Calculated maximum zone-centre phonon frequency without LO shift, density of states near the Fermi level, formation energy and minimum optical phonon frequency for a set of crystals of space group R3m that contain phosphorus

For 10 crystals of space group R3m that contain phosphorus, the maximum zone-centre phonon frequency without LO shift, density of states near the Fermi level, formation energy and minimum optical phonon frequency were computed with PBEsol in VASP. The table shows them.

| crystal | max. phonon at Γ, no LO shift (cm⁻¹) | DOS within 0.2 eV of the Fermi level (states/eV per atom) | formation energy (eV/atom) | min. optical phonon at Γ (cm⁻¹) |
|---|---|---|---|---|
| TiNbPC | 588.3 | 0.37 | -0.8911 | 201.42 |
| Al4PN3 | 727.7 | 0.14 | -1.0299 | 95.32 |
| In2Ni3PBr | 429.9 | 0.46 | -0.2809 | 85.46 |
| AlB4As2P3 | 758.1 | 0.07 | -0.1486 | 84.90 |
| InBP2 | 718.6 | 0.10 | 0.1445 | 81.13 |
| Al4SbP3 | 436.3 | 0.05 | -0.3967 | 51.77 |
| AlSbP2 | 476.9 | 0.15 | -0.0253 | 50.42 |
| CdSnP2 | 325.4 | 0.14 | -0.0109 | 48.43 |
| AlInBiP | 403.1 | 0.23 | -0.0684 | 41.46 |
| GaIn3Sb2P2 | 334.5 | 0.04 | -0.1230 | 28.90 |

There is a tendency for the minimum optical phonon frequency to be higher in crystals whose maximum zone-centre phonon frequency without LO shift is higher. Compare AlB4As2P3 with TiNbPC: maximum zone-centre phonon frequency without LO shift 758.1 cm⁻¹ against 588.3 cm⁻¹, minimum optical phonon frequency 84.90 cm⁻¹ against 201.42 cm⁻¹. The maximum zone-centre phonon frequency without LO shift of AlB4As2P3 is higher, and still its minimum optical phonon frequency is lower. Averaged over the 3 crystals that contain antimony, the maximum zone-centre phonon frequency without LO shift is 415.9 cm⁻¹, against 564.4 cm⁻¹ for the rest. AlB4As2P3 has the highest maximum zone-centre phonon frequency without LO shift in the table (758.1 cm⁻¹). The lowest maximum zone-centre phonon frequency without LO shift belongs to CdSnP2 (325.4 cm⁻¹).